I calculated the Fermi velocity, density and density of states near the Fermi level of 9 crystals that contain molybdenum with BEEF-vdW, running VASP, and set out the values in the table below.

| crystal | structure | mean Fermi velocity (×10⁵ m/s) | density (g/cm³) | DOS within 0.2 eV of the Fermi level (states/eV per atom) |
|---|---|---|---|---|
| PtRhMo2 | Pmm2 | 4.895 | 13.39 | 0.634 |
| AgPtMo2 | Pmm2 | 3.839 | 12.80 | 0.623 |
| NiPtMo2 | Pmm2 | 3.235 | 12.72 | 0.854 |
| CuPtMo2 | Pmm2 | 3.765 | 12.56 | 0.627 |
| RuMo2 | I4/mmm | 3.840 | 10.49 | 1.310 |
| TiAlWMo | P4mm | 2.792 | 9.26 | 0.584 |
| Cu2Mo | P6/mmm | 2.861 | 9.24 | 0.976 |
| MoC | WC type | 5.486 | 8.58 | 0.219 |
| VMo | CsCl type | 6.440 | 8.39 | 0.715 |

The density ranges from 8.39 g/cm³ for VMo to 13.39 g/cm³ for PtRhMo2. I can see no clear relation between density and Fermi velocity in this table.